In this example we consider 8 films with (010) faces. For each of them the electron affinity, ionisation energy and band gap were calculated at the HSE06 level using VASP, and the results are collected in the following table. The geometry of each crystal was fixed in advance by a relaxation with PBEsol.

| crystal | crystal structure | film | electron affinity (eV) | ionisation energy (eV) | band gap (eV) |
|---|---|---|---|---|---|
| TiO2(010) | Pbcn | 11.0 Å | 4.016 | 8.1 | 4.11 |
| Zn2NCl(010) | Pna2_1 | 10.9 Å | 3.609 | 7.0 | 3.41 |
| NaBS2(010) | P2_1/c | 8.2 Å | 2.570 | 5.8 | 3.26 |
| HfO2(010) | P2_1/c | 10.3 Å | 1.668 | 4.6 | 2.93 |
| Si4GeSn(010) | Cm | 4.0 Å, H-capped | 2.654 | 5.5 | 2.82 |
| Si2Ge3Sn(010) | Cm | 6.1 Å, H-capped | 2.959 | 5.1 | 2.13 |
| Ge2TeS(010) | Cm | 6.0 Å | 4.043 | 5.0 | 0.93 |
| PdSeS(010) | Pca2_1 | 17.6 Å | 4.330 | 4.8 | 0.50 |

There is a general tendency for the ionisation energy to be higher where the band gap is larger. Not every crystal fits this picture. For HfO2(010) the band gap is 2.93 eV, which is larger than the 2.13 eV of Si2Ge3Sn(010), but for Si2Ge3Sn(010) the ionisation energy is 5.1 eV, and that of HfO2(010), 4.6 eV, is lower. Among these crystals, the ionisation energy is highest for TiO2(010) and lowest for HfO2(010), with values of 8.1 eV and 4.6 eV respectively.